Calculations with PET-OMat-S in UPET 0.3.1 give the elastic constant C33, formation energy and elastic constant C11 of 11 crystals of space group P-6 that contain nitrogen, collected in the table below. A word of caution: calculations like these do not show that each crystal can be made, and some have never existed outside of paper.

| crystal | C33 (GPa) | formation energy (eV/atom) | C11 (GPa) |
|---|---|---|---|
| Hf3Si3N8 | 312 | -1.2033 | 209 |
| Ti3Si3N8 | 353 | -1.1694 | 255 |
| ZrCrN2 | 391 | -0.8941 | 335 |
| HfCrN2 | 428 | -0.9215 | 372 |
| Ta2CrN3 | 591 | -0.7741 | 392 |
| TiCrN2 | 494 | -0.8273 | 403 |
| Ti3CrMo2N6 | 573 | -0.9009 | 409 |
| Ta2Nb2CrWN6 | 519 | -0.7688 | 421 |
| HfMoN2 | 543 | -1.0490 | 430 |
| TaNbVN3 | 563 | -1.0167 | 447 |
| TaMoN2 | 621 | -0.8109 | 458 |

Looking at elastic constant C33 alone, TaMoN2 leads with 621 GPa, and Hf3Si3N8 trails with 312 GPa. Where the elastic constant C33 is higher, the elastic constant C11 is mostly higher too. Ta2CrN3 and Ta2Nb2CrWN6 go against this tendency. Ta2CrN3 has the higher elastic constant C33 (591 GPa against 519 GPa), yet its elastic constant C11 is lower than that of Ta2Nb2CrWN6: 392 GPa compared with 421 GPa. Among the 4 crystals that contain tantalum, the mean elastic constant C33 is 574 GPa. For all the others it is 442 GPa. Consider TiCrN2 494 GPa, ZrCrN2 391 GPa, HfCrN2 428 GPa. One element moves down its group at each step, but the elastic constant C33 goes up at some steps and down at others.